# Calculated volume per atom, minimum optical phonon frequency and maximum zone-centre phonon frequency without LO shift for crystals of two elements

This brief covers 8 crystals of two elements. Their volume per atom, minimum optical phonon frequency and maximum zone-centre phonon frequency without LO shift were calculated with r2SCAN+rVV10, run in VASP 6.6.1.

```
crystal,structure,volume per atom (Å³),min. optical phonon at Γ (cm⁻¹),"max. phonon at Γ, no LO shift (cm⁻¹)"
WSi2,I4/mmm,13.383,267,458.7
PbSe,P4/nmm,28.476,50,111.8
NiTe2,CdI2 type,22.667,81,224.7
PbI2,CdI2 type,42.564,59,113.7
AlS,R-3m,21.820,92,502.0
AuCl,P4_2/ncm,24.314,29,340.1
NbO2,R-3m,11.503,199,552.2
MoS2,P6_3/mmc,18.050,32,472.6
```

Where the maximum zone-centre phonon frequency without LO shift is higher, the volume per atom is mostly smaller. AlS and WSi2 run against this: AlS has the higher maximum zone-centre phonon frequency without LO shift (502.0 cm⁻¹ against 458.7 cm⁻¹), yet its volume per atom is larger, 21.820 Å³ against 13.383 Å³. PbSe (111.8 cm⁻¹) and PbI2 (113.7 cm⁻¹) differ little in maximum zone-centre phonon frequency without LO shift. Their volume per atom, however, is 28.476 Å³ and 42.564 Å³ respectively. The largest volume per atom belongs to PbI2 and the smallest volume per atom to NbO2.